**Calculated maximum atomic spin moment and longitudinal speed of sound of crystals that contain aluminium**

For 6 crystals that contain aluminium, the maximum atomic spin moment and longitudinal speed of sound were computed at the HSE06 level with the unnamed plane-wave code. The results are collected in the table.

```
crystal	max. spin moment of an atom (μB)	longitudinal speed of sound (km/s)
TiAlAg2 (P4/mmm)	1.1	4.74
BaCaAlRuO6 (F-43m)	1.8	7.56
TiAlCu2 (P4/mmm)	0.9	6.15
Ca2AlRuO6 (Fm-3m)	1.8	8.57
Al2CoNi (Heusler)	1.5	6.92
Ba2AlRuO6 (Fm-3m)	1.8	6.78
```

The longitudinal speed of sound ranges from 4.74 km/s for TiAlAg2 to 8.57 km/s for Ca2AlRuO6. The longitudinal speed of sound is mostly higher where the maximum atomic spin moment is larger. Against this trend, the longitudinal speed of sound of TiAlAg2 (4.74 km/s) is lower than that of TiAlCu2 (6.15 km/s), even though the maximum atomic spin moment of TiAlAg2 (1.1 μB) is larger than that of TiAlCu2 (0.9 μB). The 3 crystals that contain oxygen have a mean longitudinal speed of sound of 7.64 km/s, the others one of 5.94 km/s.